## Minimum optical phonon frequency and formation energy for a set of crystals of space group I4/mcm

Below, 17 crystals of space group I4/mcm are listed together with their minimum optical phonon frequency and formation energy. All values were computed in MACE 0.3.16 with MACE-MPA-0.

| crystal | min. optical phonon at Γ (cm⁻¹) | formation energy (eV/atom) |
|---|---|---|
| MgHfO3 | −282.2 | −3.011 |
| LuYO3 | −275.8 | −3.429 |
| CaPbO3 | −188.2 | −1.795 |
| SrTiO3 | −125.8 | −3.296 |
| CaTiO3 | −115.9 | −3.276 |
| SrZrO3 | −92.1 | −3.394 |
| Sr3TiO5 | −87.3 | −3.076 |
| SrHfO3 | −78.8 | −3.551 |
| Co2Ir | −77.7 | 0.408 |
| SrRuO3 | −66.8 | −1.919 |
| CaOsSe3 | −59.8 | −0.569 |
| CdPbSe2 | −49.6 | −0.440 |
| Na2Hg | 33.5 | −0.190 |
| RbInS2 | 42.5 | −0.912 |
| Th2Pd | 57.0 | −0.512 |
| NiMo2 | 76.9 | 0.059 |
| Ta2Si | 89.3 | −0.574 |

No crystal in the table exceeds the minimum optical phonon frequency of Ta2Si (89.3 cm⁻¹), and none falls below that of MgHfO3 (−282.2 cm⁻¹). Minimum optical phonon frequency and formation energy are positively correlated in this set: crystals whose minimum optical phonon frequency is higher mostly have a higher formation energy. The trend does not hold for SrHfO3 and MgHfO3. Although the minimum optical phonon frequency of SrHfO3, −78.8 cm⁻¹, is higher than that of MgHfO3, −282.2 cm⁻¹, the formation energy of SrHfO3 (−3.551 eV/atom) is lower than that of MgHfO3 (−3.011 eV/atom). The comparison of Ta2Si with Co2Ir also departs from the trend. Although the minimum optical phonon frequency of Ta2Si is higher (89.3 cm⁻¹ compared with −77.7 cm⁻¹), its formation energy of −0.574 eV/atom is lower than the 0.408 eV/atom found for Co2Ir. Down the group, the minimum optical phonon frequency rises at each step: SrTiO3 −125.8 cm⁻¹, SrZrO3 −92.1 cm⁻¹, SrHfO3 −78.8 cm⁻¹. A similar minimum optical phonon frequency does not imply a similar formation energy: SrHfO3 and Co2Ir agree closely in minimum optical phonon frequency (−78.8 cm⁻¹ and −77.7 cm⁻¹), yet their formation energies are −3.551 eV/atom and 0.408 eV/atom. By the convention used in the table, an imaginary phonon frequency appears as a negative number. A structure with such a frequency is not stable in the form considered.